Crystals of space group P3m1 that contain nitrogen: shear modulus, transverse speed of sound and lattice parameter a

The shear modulus, transverse speed of sound and lattice parameter a below were calculated for 15 crystals of space group P3m1 that contain nitrogen with SevenNet-l3i5, using SevenNet 0.13.0.

| crystal | shear modulus (GPa) | transverse speed of sound (km/s) | a (Å) |
|---|---|---|---|
| Al2GaB3N6 | 66.6 | 4.119 | 2.8799 |
| Ta2WCN2 | 160.0 | 3.264 | 2.9455 |
| Hf3CrMo2N6 | 103.2 | 3.058 | 2.9797 |
| Ti2NbCN2 | 141.4 | 4.791 | 3.0690 |
| HfNbCN | 133.8 | 3.566 | 3.1408 |
| ZrHfVN3 | 94.6 | 3.206 | 3.1715 |
| ZrHfTiN3 | 123.8 | 3.738 | 3.1736 |
| ZrHfTaN3 | 91.2 | 2.779 | 3.2089 |
| TiTaN2 | 35.7 | 2.059 | 3.2416 |
| ZrHfWN3 | 71.1 | 2.438 | 3.2618 |
| AlGa3In2N6 | 71.5 | 3.490 | 3.3109 |
| InAlN2 | 69.2 | 3.613 | 3.3415 |
| YScInN3 | 88.6 | 3.804 | 3.3599 |
| YGaN2 | 31.4 | 2.479 | 3.5559 |
| CdSnN2 | 35.1 | 2.315 | 3.5713 |

Of all entries, CdSnN2 has the largest lattice parameter a (3.5713 Å) and Al2GaB3N6 the smallest (2.8799 Å). A larger lattice parameter a tends to go with a lower shear modulus. ZrHfTiN3 and Al2GaB3N6 break the pattern. The lattice parameter a of ZrHfTiN3 is larger (3.1736 Å against 2.8799 Å), but its shear modulus is higher (123.8 GPa against 66.6 GPa). Averaged over the 3 crystals that contain carbon, the lattice parameter a is 3.0518 Å. Over the remaining crystals it is 3.2547 Å.